Table of band gap, electron affinity and ionisation energy, films that contain oxygen

This table holds calculated band gap, electron affinity and ionisation energy for 8 films that contain oxygen. The method was PBE+D3, and the program was SIESTA 5.4.2. Before these calculations, the geometries were relaxed with PBEsol.

| crystal | crystal structure | film | band gap (eV) | electron affinity (eV) | ionisation energy (eV) |
|---|---|---|---|---|---|
| MgO(110) | rock salt | 11.9 Å | 2.19 | 2.16 | 4.346 |
| NaAgO(110) | I4/mmm | 13.2 Å | 1.51 | 2.31 | 3.814 |
| LuPO4(110) | I4_1/amd | 9.6 Å | 4.72 | 2.61 | 7.323 |
| MgSiO3(001) | C2/c | 7.4 Å | 3.08 | 2.67 | 5.742 |
| MgZn2CdO4(11-20) | P3m1 | 8.3 Å | 1.45 | 4.09 | 5.539 |
| ZnSnO3(0001) | R-3 | 14.0 Å | 1.98 | 4.78 | 6.753 |
| ZnHgO2(11-20) | P3m1 | 8.3 Å | 1.05 | 4.83 | 5.888 |
| CdO(100) | P4_2/mnm | 9.2 Å | 0.47 | 5.06 | 5.533 |

A larger electron affinity usually goes with a smaller band gap in this table. LuPO4(110) goes against this. Its electron affinity is larger than that of MgO(110) (2.61 eV against 2.16 eV). Yet its band gap is larger (4.72 eV against 2.19 eV). One more exception concerns MgSiO3(001) and NaAgO(110). The electron affinity is 2.67 eV for MgSiO3(001) and 2.31 eV for NaAgO(110), so it is larger for MgSiO3(001). The band gap is 3.08 eV for MgSiO3(001) and 1.51 eV for NaAgO(110). So MgSiO3(001) has the larger band gap here as well. The band gap spans from 0.47 eV for CdO(100) to 4.72 eV for LuPO4(110).